Calculated change in volume per atom and density of states near the Fermi level for point defects in crystals that contain arsenic

This table covers 12 point defects in crystals that contain arsenic. It gives their change in volume per atom and density of states near the Fermi level, calculated with r2SCAN. The program was the unnamed code.

| crystal | crystal structure | defect | change in volume (%) | DOS within 0.4 eV of the Fermi level (states/eV per atom) |
|---|---|---|---|---|
| Ga2AsN | R3m | Sn-doped, cell of 28 atoms | 6.2 | 0.1 |
| Cu3AsS4 | I-42m | Sb-doped, cell of 32 atoms | 2.5 | 0.3 |
| Ga5AsP2N2 | R3m | O-doped, cell of 30 atoms | 2.2 | 0.1 |
| Cu3AsSe4 | I-42m | Ag-doped, cell of 32 atoms | 1.7 | 0.3 |
| Ta2AsP | Imm2 | Hf-doped, cell of 36 atoms | 0.7 | 0.2 |
| ThSc3As4 | Pm-3m | La-doped, cell of 32 atoms | 0.3 | 0.2 |
| SrCu4As2 | R-3m | 7.14% S | 0.2 | 0.2 |
| SrPd2As2 | P4/mmm | Pt-doped, cell of 30 atoms | 0.1 | 0.4 |
| In8As5N3 | I-4m2 | Ge-doped, cell of 32 atoms | 0.0 | 0.2 |
| BaRu2As2 | I4/mmm | Ga-doped, cell of 25 atoms | -0.3 | 0.4 |
| TlBAsP | R3m | 14.3% Ge | -1.1 | 0.1 |
| Ga7Sb6As | R3m | 16.7% Se | -1.1 | 0.1 |

The change in volume per atom does not predict the density of states near the Fermi level here. No clear tendency is visible. Split the table. The 3 crystals that contain nitrogen average 2.8 % in change in volume per atom. The others average 0.3 %.